The following table gives calculated values of mean nearest-neighbour distance, formation energy and density for 11 crystals of space group Pmn2_1. The calculations were carried out in SevenNet 0.13.0 at the SevenNet-l3i5 level.

```
crystal     mean nearest-neighbour distance (Å)  formation energy (eV/atom)  density (g/cm³)
FeBiBr                                     2.53                       -0.04             8.67
InAuAsCl                                   2.54                       -0.23             7.38
FeTeS                                      2.35                       -0.29             7.03
AlGa2SbAs2                                 2.52                       -0.30             4.72
NiIrSiGe                                   2.42                       -0.48            10.31
MnCo2MoP2                                  2.27                       -0.65             7.82
HfCo2MoSi2                                 2.40                       -0.74             9.22
HfTiN                                      2.15                       -1.30             9.55
InHO2                                      1.45                       -1.39             5.90
SrTi2PbO6                                  2.02                       -2.72             6.38
Ca2Zr2SO5                                  2.20                       -2.95             4.18
```

- On the whole, the mean nearest-neighbour distance is larger where the formation energy is higher, even if not every pair of crystals follows this pattern.
- An exception to the trend appears when FeTeS is compared with NiIrSiGe. The formation energy of FeTeS, -0.29 eV/atom, is higher than that of NiIrSiGe, -0.48 eV/atom, and still its mean nearest-neighbour distance is smaller, 2.35 Å against 2.42 Å.
- A second departure from this tendency appears for InHO2 and Ca2Zr2SO5: although InHO2 has the higher formation energy (-1.39 eV/atom against -2.95 eV/atom), its mean nearest-neighbour distance of 1.45 Å is smaller than the 2.20 Å found for Ca2Zr2SO5.
- The mean nearest-neighbour distance of InAuAsCl, 2.54 Å, is the largest in the set, whereas that of InHO2, 1.45 Å, is the smallest.